### Values of elastic constant C33, transverse speed of sound, formation energy and longitudinal speed of sound in a set of crystals of space group P4/nmm

Below are PBEsol values of elastic constant C33, transverse speed of sound, formation energy and longitudinal speed of sound for 13 crystals of space group P4/nmm, all calculated with VASP 6.6.1.

| crystal | C33 (GPa) | transverse speed of sound (km/s) | formation energy (eV/atom) | longitudinal speed of sound (km/s) |
|---|---|---|---|---|
| BaZnAsF | 74.10 | 1.9 | -1.9170 | 3.81 |
| SrZnAsF | 79.63 | 2.5 | -1.9058 | 4.36 |
| HfNbN | 420.09 | 3.1 | -1.2724 | 5.73 |
| RbLiSe | 35.49 | 2.0 | -1.2004 | 3.42 |
| CaLiSb | 50.65 | 2.7 | -0.9428 | 4.46 |
| ScCuAs2 | 138.50 | 2.9 | -0.7542 | 5.25 |
| NbSiAs | 337.97 | 3.8 | -0.6852 | 6.64 |
| NaMgP | 74.25 | 3.4 | -0.6130 | 5.88 |
| NaCdSb | 49.90 | 1.5 | -0.3024 | 2.99 |
| WSiAs | 312.70 | 2.9 | -0.1437 | 5.35 |
| HfCd | 106.07 | 1.8 | -0.1064 | 3.50 |
| CdCoAs | 184.26 | 2.1 | -0.0883 | 4.31 |
| LaRuC | 51.79 | 2.2 | -0.0488 | 3.85 |

Within these crystals, the transverse speed of sound gives little guide to the formation energy. The highest formation energy in the table belongs to LaRuC (-0.0488 eV/atom), the lowest formation energy to BaZnAsF (-1.9170 eV/atom).